A table of density and lattice parameter a for crystals of space group P-4m2 that contain arsenic

What this table holds is the density and lattice parameter a of 6 crystals of space group P-4m2 that contain arsenic. None of it is measured: every value comes from AM05 calculations run in SIESTA.

```
crystal  density (g/cm³)   a (Å)
GaAlAs2             4.42  4.0357
In4AsP3             4.89  4.2270
GaInAs2             5.34  4.1795
Al4AsP3             2.68  3.9232
YGaAs2              4.55  4.2218
Ga2BiAs             6.34  4.2732
```

Ga2BiAs comes out with the highest density in the table, 6.34 g/cm³, while Al4AsP3 has the lowest, 2.68 g/cm³. The density and the lattice parameter a go the same way on the whole, in that the higher the one, the larger the other, as a rule rather than without fail. Compare GaInAs2 with In4AsP3. The density is higher for GaInAs2 (5.34 g/cm³ against 4.89 g/cm³), but the lattice parameter a of GaInAs2 is smaller (4.1795 Å against 4.2270 Å).